# Calculated density, volume per atom and density of states near the Fermi level of crystals of space group Cmmm

Below are density, volume per atom and density of states near the Fermi level of 16 crystals of space group Cmmm, all computed with r2SCAN using VASP.

| crystal | density (g/cm³) | volume per atom (Å³) | DOS within 0.2 eV of the Fermi level (states/eV per atom) |
|---|---|---|---|
| LiTa2AgS6 | 5.530 | 20.1 | 0.166 |
| Ti4CN | 4.728 | 12.7 | 0.523 |
| AgSn3 | 7.796 | 24.7 | 0.411 |
| NbMo3 | 9.765 | 16.2 | 0.470 |
| Cr2AlB2 | 5.441 | 9.3 | 0.496 |
| NbSi | 6.407 | 15.7 | 0.477 |
| TaSO | 8.245 | 15.4 | 0.424 |
| AlWSe4 | 6.489 | 22.5 | 0.650 |
| TaNb3W4 | 14.723 | 16.8 | 0.675 |
| MnFe4Co3 | 8.104 | 11.7 | 0.436 |
| In3Ag | 8.004 | 23.5 | 0.378 |
| Pt2PbO3 | 11.566 | 15.4 | 0.362 |
| RhIrO4 | 9.386 | 10.6 | 0.513 |
| GaMo3 | 9.570 | 15.5 | 0.529 |
| TaVO4 | 7.370 | 11.1 | 0.325 |
| HfTiN | 9.651 | 13.8 | 0.425 |

No clear link between the volume per atom and the density of states near the Fermi level appears here. The highest density of states near the Fermi level belongs to TaNb3W4 (0.675 states/eV per atom), the lowest to LiTa2AgS6 (0.166 states/eV per atom). The 3 crystals that contain silver have a mean density of states near the Fermi level of 0.318 states/eV per atom, the others one of 0.485 states/eV per atom.